# Computed defect formation energy and outward shift of the neighbours of sulfur vacancies

We calculate the defect formation energy and outward shift of the neighbours of 9 sulfur vacancies with rVV10 in the unnamed code and collect the values in the table below.

```
crystal,crystal structure,defect,defect formation energy (eV),mean outward shift of neighbours (Å)
Al4TeSeS2,P3m1,"S vacancy (site 2 of 2), cell of 71 atoms",4.1,-0.147
GaIn3Se3S,P3m1,"S vacancy, cell of 31 atoms",2.5,-0.234
NbWSeS3,Cm,"S vacancy (site 6 of 6), cell of 23 atoms",3.1,-0.147
MoSeS,Pnma,"S vacancy, cell of 23 atoms",3.3,-0.026
Mn2Ga2S5,P-3m1,"S vacancy (6-fold site), cell of 35 atoms",3.0,0.040
Pt5Se8S2,Cm,"S vacancy (site 1 of 2), cell of 29 atoms",1.8,0.009
ZrHf3S8,P-3m1,"S vacancy (site 2 of 4), cell of 35 atoms",3.6,0.320
Zr3TiSe3S5,P3m1,"S vacancy (site 2 of 5), cell of 35 atoms",3.5,0.324
W3MoS8,P-6m2,"S vacancy (site 2 of 4), cell of 47 atoms",3.2,-0.052
```

Knowing the outward shift of the neighbours tells us little about the defect formation energy here. The defect energies are for neutral defects, with atoms exchanged with the pure elements.